### Table of distance to the site's neighbours and change in volume per atom for point defects in crystals that contain sulfur

Using the chgnet package at the CHGNet 0.3.0 level, we calculated the distance to the site's neighbours and change in volume per atom of 15 point defects in crystals that contain sulfur. The results are tabulated below.

```json
[
  {"crystal": "CuS", "crystal structure": "P6_3/mmc", "defect": "5.56% N", "mean distance to neighbours (Å)": 1.9060, "change in volume (%)": -3.2},
  {"crystal": "CdHgS2", "crystal structure": "Cm", "defect": "25% Mn, +0.8% biaxial strain in the (10-10) plane", "mean distance to neighbours (Å)": 2.4204, "change in volume (%)": -1.9},
  {"crystal": "CdS", "crystal structure": "wurtzite", "defect": "Mn-doped, cell of 36 atoms", "mean distance to neighbours (Å)": 2.4249, "change in volume (%)": -1.0},
  {"crystal": "PdS", "crystal structure": "P4_2/m", "defect": "Fe-doped, cell of 32 atoms", "mean distance to neighbours (Å)": 2.2794, "change in volume (%)": -0.7},
  {"crystal": "GaCuS2", "crystal structure": "I-42d", "defect": "Al-doped, cell of 32 atoms", "mean distance to neighbours (Å)": 2.2999, "change in volume (%)": -0.2},
  {"crystal": "Ni3SO6", "crystal structure": "R3", "defect": "N-doped, cell of 40 atoms", "mean distance to neighbours (Å)": 1.9248, "change in volume (%)": -0.1},
  {"crystal": "CuAgHgSnS4", "crystal structure": "I-4", "defect": "Zn-doped, cell of 64 atoms", "mean distance to neighbours (Å)": 2.3770, "change in volume (%)": 0.4},
  {"crystal": "MgZn5S6", "crystal structure": "P3m1", "defect": "Se-doped, cell of 36 atoms", "mean distance to neighbours (Å)": 2.5170, "change in volume (%)": 0.7},
  {"crystal": "Mg5SeS4", "crystal structure": "I-4m2", "defect": "12.5% P", "mean distance to neighbours (Å)": 2.5606, "change in volume (%)": 0.8},
  {"crystal": "Cd5Se2S3", "crystal structure": "R3m", "defect": "11.1% Cl", "mean distance to neighbours (Å)": 2.8070, "change in volume (%)": 1.0},
  {"crystal": "ZnHgSeS", "crystal structure": "Pmm2", "defect": "12.5% Cl, +3% biaxial strain in the (001) plane", "mean distance to neighbours (Å)": 2.8480, "change in volume (%)": 1.0},
  {"crystal": "Li2S", "crystal structure": "antifluorite", "defect": "5% Cl", "mean distance to neighbours (Å)": 2.6347, "change in volume (%)": 1.2},
  {"crystal": "Cd2TeS", "crystal structure": "P3m1", "defect": "16.7% Sb, +3% biaxial strain in the (0001) plane", "mean distance to neighbours (Å)": 2.7984, "change in volume (%)": 1.5},
  {"crystal": "Cu2SnS3", "crystal structure": "Cc", "defect": "25% Hg", "mean distance to neighbours (Å)": 2.6011, "change in volume (%)": 7.4},
  {"crystal": "Mg2ZnCdS4", "crystal structure": "R-3m", "defect": "25% Cl", "mean distance to neighbours (Å)": 3.0497, "change in volume (%)": 17.8}
]
```

Sorting the table by change in volume per atom shows the distance to the site's neighbours generally increasing as well, with some exceptions. N-doped Ni3SO6 and CdHgS2 with 25% Mn go against this tendency. N-doped Ni3SO6 has the larger change in volume per atom (-0.1 % against -1.9 %), yet its distance to the site's neighbours is smaller (1.9248 Å against 2.4204 Å). Another such case is Cu2SnS3 with 25% Hg. Its change in volume per atom is larger than that of ZnHgSeS with 12.5% Cl (7.4 % and 1.0 % respectively), yet its distance to the site's neighbours is smaller (2.6011 Å as opposed to 2.8480 Å).